**Computed mean nearest-neighbour distance, magnetocrystalline anisotropy per volume and density of selected crystals that contain palladium**

This table gives the mean nearest-neighbour distance, magnetocrystalline anisotropy per volume and density of 6 crystals that contain palladium, as obtained from r2SCAN calculations carried out in the unnamed code. Unlike the other columns, the mean atomic mass does not come from the calculations but simply from the formula.

| crystal | structure | mean nearest-neighbour distance (Å) | magnetic anisotropy per volume, positive for an easy axis (MJ/m³) | mean atomic mass (u) | density (g/cm³) |
|---|---|---|---|---|---|
| Cr2Pd5Pt | I4/mmm | 2.750 | 2.3 | 103.9 | 11.7 |
| Mn4Co3Pd | P4/mmm | 2.504 | 0.4 | 62.9 | 8.4 |
| FeNiPd2 | P4/mmm | 2.637 | 0.1 | 81.8 | 10.2 |
| CrPd3 | Cu3Au type | 2.751 | 0.0 | 92.8 | 10.5 |
| MnInPd2 | Heusler | 2.761 | 0.0 | 95.6 | 9.8 |
| CrPdPt2 | P4/mmm | 2.751 | −7.1 | 137.1 | 15.5 |

In most cases, a larger mean nearest-neighbour distance goes together with a lower magnetocrystalline anisotropy per volume. The trend does not hold for MnInPd2 and CrPdPt2. Although MnInPd2 has the larger mean nearest-neighbour distance of the two (2.761 Å against 2.751 Å), its magnetocrystalline anisotropy per volume is higher than that of CrPdPt2 (0.0 MJ/m³ against -7.1 MJ/m³). At the two ends of the range in magnetocrystalline anisotropy per volume are Cr2Pd5Pt, with 2.3 MJ/m³, and CrPdPt2, with -7.1 MJ/m³. The mean nearest-neighbour distance hardly distinguishes Cr2Pd5Pt (2.750 Å) from CrPdPt2 (2.751 Å), but the magnetocrystalline anisotropy per volume does: 2.3 MJ/m³ against -7.1 MJ/m³.